The table lists the effective electron mass and minimum direct gap of 16 crystals that contain gallium, calculated with vdW-DF-cx in SIESTA.

```
crystal       structure  electron mass (mₑ)  minimum direct gap (eV)
Ga6In2Te3Se5       P3m1                0.07                      0.3
GaInSe2             R3m                0.07                      0.3
GaInSe2          P6_3mc                0.07                      0.3
GaAlAs2              Cm                0.07                      0.9
Ga4TeSe3           P3m1                0.08                      0.5
Ga3InSe3S          P3m1                0.11                      0.6
Mg2GaCuTe4        I-42m                0.12                      0.9
GaN            wurtzite                0.15                      1.8
Al2GaInN4         P-42m                0.20                      2.0
GaAsP2Se6            R3                0.25                      0.8
GaAlP2               Cm                0.30                      1.7
GaInCu2O4         P-3m1                0.42                      0.9
Sc2GaInO6            R3                0.43                      3.0
GaSBr              Pmmn                0.56                      1.4
Ga3Ru          P4_2/mnm                0.65                      0.7
SrLaGaO4           I4mm                0.74                      3.6
```

In most cases, the larger the effective electron mass, the larger the minimum direct gap. Compared with GaN, Ga3Ru has a larger effective electron mass (0.65 mₑ versus 0.15 mₑ) and yet a smaller minimum direct gap (0.7 eV versus 1.8 eV). A mean minimum direct gap of 2.5 eV holds for the 3 crystals that contain oxygen, compared with 0.9 eV for the remaining ones.